## Computed maximum atomic spin moment, mean nearest-neighbour distance and density of crystals of two elements

This table collects calculated maximum atomic spin moment, mean nearest-neighbour distance and density for 7 crystals of two elements. The method throughout is PBEsol, and the program is VASP 6.6.1.

```
crystal	structure	max. spin moment of an atom (μB)	mean nearest-neighbour distance (Å)	density (g/cm³)
Be2Fe	P6_3/mmc	1.822	2.155	4.9
CrO2	rutile	2.064	1.884	5.0
PrO2	rutile	1.085	2.231	6.3
Mn3N2	I4/mmm	2.719	1.897	6.9
NdSb	rock salt	3.004	3.152	7.0
GdRu3	Cu3Au type	6.709	2.823	12.0
CoIr3	Pmmm	1.146	2.603	20.0
```

- Among these crystals the mean nearest-neighbour distance is largest for NdSb and smallest for CrO2, with values of 3.152 Å and 1.884 Å.
- The density and the mean nearest-neighbour distance tend to go together here. Where the density is higher, the mean nearest-neighbour distance is mostly larger as well.
- Compare CoIr3 with NdSb: the density of CoIr3 is higher (20.0 g/cm³ against 7.0 g/cm³), while its mean nearest-neighbour distance is smaller (2.603 Å against 3.152 Å). This runs against the tendency.
- Although the density of Mn3N2 (6.9 g/cm³) is close to that of NdSb (7.0 g/cm³), their mean nearest-neighbour distances are well apart, at 1.897 Å and 3.152 Å.